### Table of band gaps for crystals that contain tellurium

For 16 crystals that contain tellurium I give here the band gaps. The values come from my own calculations with HSE06, run in VASP 6.6.1. The structures used here had been relaxed beforehand with PBEsol, not with the method of the calculations themselves. The mean atomic mass in the table is not a result of the calculations. It follows directly from the formula.

```
crystal     structure  mean atomic mass (u)  band gap (eV)
Pb2TeSe          P4mm                 155.2           0.00
HgPb3Te3Se       Amm2                 160.5           0.47
Ge5Te2Se2S         P1                  80.8           0.44
KInTe2         I4/mcm                 102.3           1.74
MnTe        rock salt                  91.3           0.00
MgGeTe3            Pm                  95.9           0.55
V2SbTe          P-6m2                  87.8           0.00
MgNi2Te3       P6_322                  87.4           0.00
Ge2SnTe3         Immm                 107.8           0.18
ZnTe           P6_422                  96.5           1.34
CuAuTe           Cmcm                 129.4           0.00
KIn3Sb2Te2      P-4m2                 110.3           0.83
SbTe        NiAs type                 124.7           0.00
CsRbAu2Te2       P2/m                 144.6           1.71
NbTe        NiAs type                 110.3           0.00
MgMnTe2            Cm                  83.6           2.97
```

Knowing the band gap of a crystal in this table tells little about its mean atomic mass. The band gap hardly differs between KInTe2 (1.74 eV) and CsRbAu2Te2 (1.71 eV), yet the mean atomic mass does: 102.3 u against 144.6 u.